### Calculated formation energy and effective hole mass for crystals that contain selenium

Here we report the formation energy and effective hole mass for 17 crystals that contain selenium, all calculated with PBE using VASP.

| crystal | formation energy (eV/atom) | hole mass (mₑ) |
|---|---|---|
| SrSnSe2 (Imma) | -1.227 | 0.06 |
| Pb3SeS2 (Cmcm) | -0.546 | 0.14 |
| ZnCd3Te2SeS (Pmm2) | -0.523 | 0.15 |
| Cd8TeSe4S3 (R3m) | -0.587 | 0.18 |
| MgSnPb3Te2Se3 (Cm) | -0.554 | 0.20 |
| MgZnCd3Te4Se (C222) | -0.564 | 0.20 |
| Zn3HgSe2S2 (Cm) | -0.567 | 0.26 |
| Zn2Cd6Se5S3 (Cm) | -0.637 | 0.26 |
| ZnBeCd2Se4 (Pm) | -0.606 | 0.27 |
| CdPbSe2 (R-3m) | -0.520 | 0.47 |
| AlBiSe3 (R3c) | -0.511 | 0.48 |
| CsGaTeSe (Fmmm) | -0.807 | 0.53 |
| VCu3Se2S2 (Cmm2) | -0.557 | 0.64 |
| Mg6ZnGeSe8 (C2/m) | -0.991 | 0.67 |
| Li4PbSe2I2 (P4/mmm) | -1.027 | 0.95 |
| TaNbSe5 (Cm) | -0.470 | 1.14 |
| Na2Li2Se3S (P3m1) | -0.822 | 1.29 |

In these data, the effective hole mass does not follow the formation energy in any clear way. Nearly equal formation energies (-0.807 eV/atom for CsGaTeSe, -0.822 eV/atom for Na2Li2Se3S) go with clearly different effective hole masses (0.53 mₑ and 1.29 mₑ).

The effective hole mass ranges from 0.06 mₑ for SrSnSe2 to 1.29 mₑ for Na2Li2Se3S. The 6 crystals that contain cadmium have a mean effective hole mass of 0.26 mₑ. The others average 0.58 mₑ.

Whether all of these crystals can be made lies outside what these calculations show. Some are known only on paper.